# Calculated maximum zone-centre phonon frequency without LO shift and formation energy of crystals of three elements

Here we compare 10 crystals of three elements by their maximum zone-centre phonon frequency without LO shift and formation energy. The values are not measured but calculated, with PBE in VASP 6.6.1.

| crystal | structure | max. phonon at Γ, no LO shift (cm⁻¹) | formation energy (eV/atom) |
|---|---|---|---|
| ZrSi5C6 | P3m1 | 881.95 | -0.141 |
| Mg4ZnO5 | Immm | 597.16 | -2.446 |
| In3P2N | P3m1 | 472.45 | 0.021 |
| Al3NiCu2 | P-3m1 | 319.97 | -0.355 |
| MgAgP | P-62m | 287.34 | -0.294 |
| Sr4Sb2O | I4/mmm | 284.32 | -1.580 |
| InAgSe2 | I-42d | 191.96 | -0.425 |
| CdAg2Au | P3m1 | 153.37 | -0.036 |
| Rb2BrCl | P4/mmm | 120.90 | -1.844 |
| SrSnBi2 | I4/mmm | 118.74 | -0.375 |

There is no obvious connection here between maximum zone-centre phonon frequency without LO shift and formation energy. The highest formation energy in the table belongs to In3P2N, at 0.021 eV/atom, and the lowest to Mg4ZnO5, at -2.446 eV/atom.